Calculated values: electron affinity and band gap of films that contain tellurium

Calculations with r2SCAN+D3(BJ), performed in VASP 6.6.1, provide the electron affinity and band gap of the 9 films that contain tellurium shown below. For the relaxation of the structures, which was done first, PBE was used.

```
crystal            crystal structure                    film  electron affinity (eV)  band gap (eV)
BiSb3Te5Se(010)                   Cm                   6.4 Å                    4.67            0.3
AgInTe2(100)                 P-42_1m                   3.7 Å                    4.46            0.8
CdHgTeSe(11-20)                    –  9 Å, Te at the surface                    4.16            1.5
Bi2Sb2Te3Se3(010)                 Cm                   8.4 Å                    4.09            1.3
Ag2Te(001)                    P2_1/c                   7.7 Å                    3.91            0.7
TeO2(001)                 P2_12_12_1                  17.6 Å                    3.90            3.3
Al2TeC(11-20)                    R3m                  11.0 Å                    3.85            0.9
MgTe(10-10)                 wurtzite                  16.0 Å                    3.13            3.0
Li2Te(311)              antifluorite                  11.8 Å                    2.21            2.6
```

Crystals with a larger electron affinity generally have a smaller band gap. The tendency does not hold for CdHgTeSe(11-20) and Ag2Te(001): CdHgTeSe(11-20) has the larger electron affinity of the two, 4.16 eV against 3.91 eV, but its band gap, 1.5 eV, is larger than that of Ag2Te(001), 0.7 eV. The comparison of TeO2(001) with Li2Te(311) also runs against the tendency. With an electron affinity of 3.90 eV, compared with 2.21 eV for Li2Te(311), TeO2(001) has the larger electron affinity of the two, but its band gap is larger: 3.3 eV against 2.6 eV. The largest electron affinity belongs to BiSb3Te5Se(010) (4.67 eV), the smallest to Li2Te(311) (2.21 eV).